The table below lists the mean nearest-neighbour distance, longitudinal speed of sound, elastic constant C44 and Debye temperature of 15 crystals of two elements, all calculated with TPSS in VASP 6.6.1.

<table>
<tr><th>crystal</th><th>structure</th><th>mean nearest-neighbour distance (Å)</th><th>longitudinal speed of sound (km/s)</th><th>C44 (GPa)</th><th>elastic Debye temperature (K)</th></tr>
<tr><td>BaI2</td><td>fluorite</td><td>3.61</td><td>2.56</td><td>5</td><td>119.3</td></tr>
<tr><td>KI</td><td>rock salt</td><td>3.62</td><td>2.38</td><td>4</td><td>123.2</td></tr>
<tr><td>CdSe</td><td>zinc blende</td><td>2.69</td><td>3.79</td><td>22</td><td>180.3</td></tr>
<tr><td>BaCl2</td><td>fluorite</td><td>3.18</td><td>3.64</td><td>10</td><td>196.1</td></tr>
<tr><td>NaBr</td><td>rock salt</td><td>3.01</td><td>3.24</td><td>9</td><td>207.8</td></tr>
<tr><td>SnTe</td><td>rock salt</td><td>3.19</td><td>3.55</td><td>15</td><td>217.1</td></tr>
<tr><td>InAs</td><td>zinc blende</td><td>2.67</td><td>3.94</td><td>33</td><td>231.9</td></tr>
<tr><td>SnSe</td><td>rock salt</td><td>3.02</td><td>3.89</td><td>16</td><td>241.2</td></tr>
<tr><td>AlSb</td><td>zinc blende</td><td>2.69</td><td>4.70</td><td>38</td><td>285.2</td></tr>
<tr><td>InP</td><td>zinc blende</td><td>2.58</td><td>4.69</td><td>41</td><td>288.5</td></tr>
<tr><td>NaCl</td><td>rock salt</td><td>2.84</td><td>4.33</td><td>12</td><td>296.1</td></tr>
<tr><td>GaAs</td><td>zinc blende</td><td>2.47</td><td>4.82</td><td>53</td><td>329.1</td></tr>
<tr><td>AlAs</td><td>zinc blende</td><td>2.47</td><td>5.86</td><td>53</td><td>388.5</td></tr>
<tr><td>GaP</td><td>zinc blende</td><td>2.37</td><td>6.07</td><td>68</td><td>433.4</td></tr>
<tr><td>AlP</td><td>zinc blende</td><td>2.38</td><td>8.04</td><td>63</td><td>549.4</td></tr>
</table>

The longitudinal speed of sound is highest for AlP, at 8.04 km/s, and lowest for KI, at 2.38 km/s. If you plot the Debye temperature against the longitudinal speed of sound, most points follow a rising trend, so a higher longitudinal speed of sound usually means a higher Debye temperature. Not every pair follows the trend. Compare CdSe and NaBr: the longitudinal speed of sound is 3.79 km/s for CdSe and 3.24 km/s for NaBr, while the Debye temperature is 180.3 K and 207.8 K, so here the Debye temperature is lower for the crystal whose longitudinal speed of sound is higher. Likewise, the Debye temperature of AlSb, 285.2 K, is lower than that of NaCl, 296.1 K, even though the longitudinal speed of sound of AlSb is higher (4.70 km/s versus 4.33 km/s). Grouping the crystals gives the following means for the longitudinal speed of sound: 6.27 km/s for the 3 that contain phosphorus, and 3.89 km/s for the remainder. Going down the group in AlAs 5.86 km/s, GaAs 4.82 km/s, InAs 3.94 km/s, the longitudinal speed of sound decreases from one member to the next.